# Sheets that contain tin: electron affinity, ionisation energy and band gap

The electron affinity, ionisation energy and band gap of 6 sheets that contain tin are given in the table below. None of these values is measured: each was calculated with WC in GPAW. All structures had first been relaxed with PBE, and these relaxed structures were then used for the calculations.

| crystal | electron affinity (eV) | ionisation energy (eV) | band gap (eV) |
|---|---|---|---|
| ZrSn3S8 | 6.03 | 6.809 | 0.78 |
| HfSnS4 | 6.33 | 6.601 | 0.27 |
| ZrSnS4 | 6.36 | 6.595 | 0.24 |
| PtSn3S8 | 4.97 | 6.504 | 1.53 |
| SnSeS | 5.29 | 6.136 | 0.84 |
| SnO | 2.44 | 5.398 | 2.96 |

If the table is arranged by increasing band gap, it is arranged by decreasing electron affinity at the same time.